## Results for point defects in crystals that contain aluminium: calculated maximum atomic spin moment and maximum gap near the Fermi level

This table reports calculated maximum atomic spin moment and maximum gap near the Fermi level for 14 point defects in crystals that contain aluminium. All values come from PBE+D3(BJ) calculations performed in VASP 6.6.1. All structures were first relaxed using PBEsol, and the present calculations were performed on these relaxed structures.

| crystal | crystal structure | defect | max. spin moment of an atom (μB) | max. gap near the Fermi level (eV) |
|---|---|---|---|---|
| Cs2AlAgCl6 | Fm-3m | Cs vacancy, cell of 39 atoms | 0.109 | 2.21 |
| AlB2N3 | I-4m2 | Cd-doped, cell of 30 atoms | 0.110 | 2.93 |
| Al2GaP3 | P3m1 | Al vacancy (site 1 of 2), cell of 23 atoms | 0.157 | 1.21 |
| Al2H2SO3 | – | Al vacancy (4-fold site), sheet, cell of 31 atoms | 0.210 | 2.59 |
| Al2GaInO6 | R3 | Al vacancy (site 1 of 2), cell of 39 atoms | 0.343 | 2.91 |
| NaAlH2CO5 | Imma | P-doped, cell of 40 atoms | 0.344 | 2.47 |
| AlGaO3 | Cc | P-doped, cell of 40 atoms | 0.361 | 1.49 |
| AlGa2InO6 | R3 | In vacancy, cell of 39 atoms | 0.410 | 2.57 |
| AlN | wurtzite | Al vacancy, +2.4% biaxial strain in the (0001) plane, cell of 47 atoms | 0.416 | 2.87 |
| Al4SnO8 | C2/m | N-doped, cell of 39 atoms | 0.426 | 2.76 |
| GaAlN2 | Pmc2_1 | Al vacancy, cell of 31 atoms | 0.427 | 2.31 |
| Al2O3 | C2/m | Al vacancy (6-fold site), cell of 29 atoms | 0.438 | 4.74 |
| AlInO3 | P6_3/mmc | Al vacancy, cell of 29 atoms | 0.464 | 2.34 |
| Al3GaO6 | Cm | far pair of N dopants, cell of 30 atoms | 0.553 | 2.19 |

The largest maximum atomic spin moment in the table belongs to Al3GaO6 (far pair of N dopants), with 0.553 μB. At the other end of the range lies the Cs vacancy in Cs2AlAgCl6, with 0.109 μB. The data do not indicate a systematic dependence of the maximum atomic spin moment on the maximum gap near the Fermi level. With maximum gap near the Fermi level values of 2.21 eV and 2.19 eV, the Cs vacancy in Cs2AlAgCl6 and Al3GaO6 (far pair of N dopants) are almost indistinguishable in this respect, whereas their maximum atomic spin moment values, 0.109 μB and 0.553 μB, are clearly distinct.